Net spin moments per atom in a set of crystals of three elements

The table below gives the net spin moments per atom of 16 crystals of three elements, calculated with r2SCAN+rVV10 in VASP 6.6.1. The crystal structures were relaxed beforehand with PBE+D3(BJ), a different method from the one used for the values here. Mean atomic masses are included for reference. They are fixed by the composition and do not come from the calculations.

| crystal | mean atomic mass (u) | net moment per atom (μB) |
|---|---|---|
| NiICl (R3m) | 74 | 0.67 |
| VSnS4 (P3m1) | 50 | 0.17 |
| VMo3S8 (P-6m2) | 50 | 0.08 |
| V2CO2 (I-4m2) | 29 | 0.36 |
| VBiTe4 (P2/m) | 128 | 0.19 |
| ReWSe4 (P-6m2) | 114 | 0.16 |
| RhRuBr6 (P-31m) | 85 | 0.13 |
| VSeS (P-6m2) | 54 | 0.31 |
| VReS4 (P-3m1) | 61 | 0.21 |
| MnC2O6 (P2_1/c) | 19 | 0.33 |
| NiPS3 (C2/m) | 37 | 0.40 |
| CrGeTe3 (R-3) | 101 | 0.60 |
| CoRuBr6 (P-31m) | 80 | 0.57 |
| VPt3Se8 (P2/m) | 106 | 0.14 |
| HfVSe4 (C2/m) | 91 | 0.19 |
| VSbS4 (P-6m2) | 50 | 0.17 |

The largest net spin moment per atom in the table belongs to NiICl (0.67 μB). The smallest net spin moment per atom belongs to VMo3S8 (0.08 μB). The mean atomic mass and the net spin moment per atom do not appear to be related in any consistent way here. Among the crystals that contain vanadium, 9 in all, the mean net spin moment per atom comes to 0.20 μB, whereas the other entries give a mean of 0.41 μB.